Using LAMMPS with Stillinger-Weber, we obtained the maximum zone-centre phonon frequency without LO shift and shear modulus of 8 crystals that contain mercury, listed below. The mean atomic mass comes from the formula alone and needs no calculation.

| crystal | max. phonon at Γ, no LO shift (cm⁻¹) | mean atomic mass (u) | shear modulus (GPa) |
|---|---|---|---|
| CdHg4Te5 (I-4m2) | 192.66 | 155.28 | 15.4 |
| Cd2Hg3Te3Se2 (Imm2) | 229.63 | 136.73 | 18.6 |
| HgZnTe2 (P-4m2) | 260.15 | 130.29 | 16.6 |
| Hg6TeSe3S2 (Pm) | 333.45 | 136.01 | 19.0 |
| Cd3HgTe3S (P3m1) | 334.47 | 119.08 | 21.3 |
| Hg5Se4S (I-4m2) | 335.87 | 135.09 | 19.7 |
| CdHg3Te2S2 (Cmm2) | 340.29 | 129.19 | 18.5 |
| ZnCd4HgS6 (Cm) | 420.59 | 75.66 | 34.8 |

As a general tendency, the maximum zone-centre phonon frequency without LO shift is higher in crystals whose shear modulus is higher. For Hg6TeSe3S2 and CdHg3Te2S2 the pattern is reversed: Hg6TeSe3S2 leads in shear modulus (19.0 GPa against 18.5 GPa), yet its maximum zone-centre phonon frequency without LO shift is lower (333.45 cm⁻¹ against 340.29 cm⁻¹).